# Calculated density of states near the Fermi level, net spin moment per atom and degree of spin polarisation near the Fermi level of crystals of four elements

Using SCAN as implemented in VASP, the density of states near the Fermi level, net spin moment per atom and degree of spin polarisation near the Fermi level of 11 crystals of four elements were calculated. The results are shown below. The crystal structures had been relaxed with r2SCAN before these calculations. The mean atomic mass is taken from the formula of each crystal, not from the calculations.

```
crystal,structure,DOS within 0.2 eV of the Fermi level (states/eV per atom),mean atomic mass (u),net moment per atom (μB),degree of spin polarisation (%)
HfCoPtSi2,Cmme,0.362,97.73,0.18,7.9
Mn2AlGaSn2,P4mm,0.502,74.00,1.10,35.2
Mn2AlGaIn2,P4mm,0.427,72.70,1.15,25.9
NbFePb2O6,P4/mmm,0.117,65.91,0.48,62.1
Zr2HfCrN4,C2/m,0.302,58.62,0.28,0.9
Sr2TaRuO6,P4/mmm,0.188,55.33,0.11,81.9
Zr4CrC2N3,I4/mmm,0.273,48.29,0.27,14.9
KLaRu2O6,P4/mmm,0.188,47.61,0.40,92.4
VInAgF6,F-43m,0.907,43.07,0.11,100.0
LaAl2FeO6,P4/mmm,0.095,34.47,0.50,99.5
LaTiAl2O6,P4/mmm,0.128,33.67,0.10,100.0
```

A similar mean atomic mass does not mean a similar degree of spin polarisation near the Fermi level here: Zr4CrC2N3 and KLaRu2O6 have mean atomic masses of 48.29 u and 47.61 u, but degrees of spin polarisation near the Fermi level of 14.9 % and 92.4 %. As a rule, though with some exceptions, the crystals with the higher mean atomic masses have the lower degrees of spin polarisation near the Fermi level. For Mn2AlGaSn2 (mean atomic mass 74.00 u, degree of spin polarisation near the Fermi level 35.2 %) and Zr2HfCrN4 (mean atomic mass 58.62 u, degree of spin polarisation near the Fermi level 0.9 %), the tendency fails: the higher mean atomic mass belongs to Mn2AlGaSn2, yet its degree of spin polarisation near the Fermi level is higher. Likewise, NbFePb2O6 has a higher mean atomic mass than Zr4CrC2N3 (65.91 u and 48.29 u), and yet the degree of spin polarisation near the Fermi level of NbFePb2O6, 62.1 %, is higher than that of Zr4CrC2N3, 14.9 %. For the 5 crystals in the table that contain oxygen, the mean degree of spin polarisation near the Fermi level comes to 87.2 %. The remaining crystals have a mean of 30.8 %.